# Computed maximum gap near the Fermi level and maximum atomic spin moment for point defects in crystals that contain oxygen

For 9 point defects in crystals that contain oxygen, the maximum gap near the Fermi level and maximum atomic spin moment were calculated with WC using Quantum ESPRESSO. The results are tabulated below. The geometries came from an earlier relaxation with r2SCAN.

| crystal | crystal structure | defect | max. gap near the Fermi level (eV) | max. spin moment of an atom (μB) |
|---|---|---|---|---|
| BaSrTi2O6 | P4mm | 16.7% N | 0.8 | 0.54 |
| BSbO4 | I4_1/amd | 25% Mo | 1.5 | 0.53 |
| TiO2 | P2_1/c | Ti vacancy, cell of 23 atoms | 1.6 | 0.70 |
| LaAlO3 | R-3c | 25% Ru | 1.8 | 0.55 |
| Li2O | antifluorite | P-doped, cell of 48 atoms | 3.0 | 0.30 |
| Li3TaO4 | I-43m | Zn-doped, cell of 32 atoms | 3.2 | 0.17 |
| SrMoO4 | I4_1/a | Ta-doped, cell of 24 atoms | 3.6 | 0.17 |
| MgZnAl2Ga2O8 | Imm2 | Mg-on-Ga antisite, cell of 28 atoms | 3.6 | 0.13 |
| CaAl2O4 | P2_1/m | Sc-doped, cell of 28 atoms | 4.3 | 0.47 |

Where the maximum gap near the Fermi level was larger, the maximum atomic spin moment was usually smaller. Against this, Sc-doped CaAl2O4 had a larger maximum gap near the Fermi level than Zn-doped Li3TaO4 (4.3 eV and 3.2 eV), while its maximum atomic spin moment was larger (0.47 μB and 0.17 μB).

The Ti vacancy in TiO2 and BaSrTi2O6 with 16.7% N formed a further exception. The Ti vacancy in TiO2 had the larger maximum gap near the Fermi level (1.6 eV against 0.8 eV), yet its maximum atomic spin moment was larger (0.70 μB against 0.54 μB). Sc-doped CaAl2O4 had the largest maximum gap near the Fermi level, at 4.3 eV, and BaSrTi2O6 with 16.7% N the smallest, at 0.8 eV.